The Drude plasma energies of 7 crystals that contain tantalum were obtained from PBEsol calculations run in VASP, and the results are tabulated here. Unlike the other columns, the mean atomic mass followed directly from the chemical formula.

| crystal | structure | Drude plasma energy (eV) | mean atomic mass (u) |
|---|---|---|---|
| TaWMo4 | Cmmm | 7.1 | 125 |
| TaSiN2 | P3m1 | 3.1 | 59 |
| TaCoNiSi2 | I-4m2 | 2.0 | 71 |
| Ta3CN2 | Amm2 | 3.7 | 97 |
| TaWC2 | Pmm2 | 5.1 | 97 |
| TiTaNb2C2 | P3m1 | 3.1 | 73 |
| TaSiGe2 | R-3m | 5.7 | 89 |

The mean atomic mass tended to follow the Drude plasma energy. Crystals whose Drude plasma energy was higher generally showed a higher mean atomic mass. One counterexample was TaSiGe2, whose Drude plasma energy of 5.7 eV was higher than that of Ta3CN2, at 3.7 eV. Its mean atomic mass, 89 u, was nevertheless lower than the 97 u found for Ta3CN2. No crystal in the table had a Drude plasma energy above that of TaWMo4, which was 7.1 eV, or below that of TaCoNiSi2, which was 2.0 eV.